**Point defects in crystals that contain sulfur and their calculated maximum atomic spin moment and gap between filled and empty levels**

The maximum atomic spin moment and gap between filled and empty levels of 19 point defects in crystals that contain sulfur are listed in the table below. All values were calculated at the r2SCAN level with the unnamed code. All calculations were performed on geometries previously relaxed with PBE.

```
crystal        crystal structure                                                                        defect  max. spin moment of an atom (μB)  gap between filled and empty levels (eV)
MnCd2S3                     P3m1                                                     P-doped, cell of 24 atoms                             4.212                                      0.00
MnS                       Cmc2_1                                                   S vacancy, cell of 31 atoms                             4.207                                      1.71
Cr4AlCuS8                  F-43m                                                    Ni-doped, cell of 28 atoms                             2.774                                      0.00
KCrP2S7                       C2                                                                      7.14% As                             2.709                                      1.34
CdSO4                     Pmn2_1                                                    Cu-doped, cell of 24 atoms                             0.703                                      1.04
KNaH2S2                       Pm                                     H vacancy (site 2 of 2), cell of 35 atoms                             0.661                                      0.67
MgZnCd2S2O2                 Amm2                                                     N-doped, cell of 32 atoms                             0.527                                      0.11
Hg2TeS                     P-4m2  Te-on-Hg antisite, −0.5% biaxial strain in the (001) plane, cell of 32 atoms                             0.485                                      0.00
SnS2                       Fd-3m                                                  Sn vacancy, cell of 47 atoms                             0.483                                      0.26
Ca2CdHgS4                   P3m1                                                                       6.25% P                             0.461                                      0.62
NbAu3Se3S                    R3m                                                     W-doped, cell of 32 atoms                             0.459                                      0.00
Ti4SN4O                       Cm                                                     C-doped, cell of 30 atoms                             0.373                                      0.94
Mg4Te3S                     P3m1                                              H interstitial, cell of 33 atoms                             0.361                                      1.03
Ga4GeS8                     C2/m                                                    As-doped, cell of 39 atoms                             0.328                                      0.52
GaInS3                       R3c                                                  In vacancy, cell of 29 atoms                             0.274                                      0.00
HgS                       P3_221                                                    Bi-doped, cell of 24 atoms                             0.258                                      0.67
Mg2Zn3SnSe3S3               P31m                                                    Sb-doped, cell of 36 atoms                             0.162                                      0.23
Ga2Te2S                       Cc                           Ga vacancy (next to 1 S and 3 Te), cell of 39 atoms                             0.149                                      0.04
Ga4In2SeS5                     –                                             Cd-doped, sheet, cell of 36 atoms                             0.084                                      0.51
```

The smallest maximum atomic spin moment is obtained for Cd-doped Ga4In2SeS5, with 0.084 μB, and the largest for P-doped MnCd2S3, with 4.212 μB. Within this set, the gap between filled and empty levels and the maximum atomic spin moment appear to be unrelated.